## Calculated Poisson's ratio, lattice parameter a and Young's modulus for crystals of space group P-43m that contain nitrogen

Below, the Poisson's ratio, lattice parameter a and Young's modulus are listed for 12 crystals of space group P-43m that contain nitrogen. These values were obtained from calculations with PET-OMat-S in UPET.

| crystal | Poisson's ratio | a (Å) | Young's modulus (GPa) |
|---|---|---|---|
| Ga3AlN4 | 0.24 | 4.5102 | 273 |
| Sc3GaN4 | 0.34 | 4.8127 | 136 |
| GaAl3N4 | 0.24 | 4.4377 | 295 |
| Sc3AlN4 | 0.34 | 4.7743 | 145 |
| Y3GaN4 | 0.37 | 5.1035 | 88 |
| Mg4VN4 | 0.25 | 4.8173 | 189 |
| Al3InN4 | 0.25 | 4.5590 | 254 |
| B4PN3 | 0.16 | 3.8937 | 578 |
| Mg4MoN4 | 0.25 | 4.8705 | 196 |
| B4P3N | 0.13 | 4.3440 | 397 |
| Mg4OsN4 | 0.28 | 4.8574 | 169 |
| ScAl3N4 | 0.29 | 4.5298 | 214 |

The Young's modulus is highest for B4PN3 (578 GPa) and lowest for Y3GaN4 (88 GPa). A tendency can be seen for the Young's modulus to be lower where the Poisson's ratio is higher. This does not hold for ScAl3N4 and Mg4VN4. The Poisson's ratio of ScAl3N4 is higher (0.29 against 0.25), but its Young's modulus is higher, at 214 GPa against 189 GPa.